Below are calculated values of the shear modulus and density for 13 crystals of space group Cm. The method is PBEsol, and the program is VASP.

| crystal | shear modulus (GPa) | density (g/cm³) |
|---|---|---|
| NaLiSi4N6 | 117 | 3.1 |
| TaNbAs4 | 101 | 9.0 |
| AlGaPN | 63 | 3.9 |
| Li4SiGeO6 | 45 | 3.0 |
| Al5SbAs3P | 38 | 3.6 |
| Al2In3SbP4 | 34 | 4.3 |
| Na4SiGeO6 | 31 | 3.0 |
| ZnBe2CdTe2Se2 | 29 | 5.4 |
| Mg6BiAs3 | 20 | 4.2 |
| Ba2CuAgO3 | 17 | 5.5 |
| Cd4Te3Se | 14 | 5.8 |
| Mg4Te3S | 12 | 3.5 |
| NaPTeH2O3 | 12 | 3.2 |

Knowing the shear modulus of a crystal here says little about its density.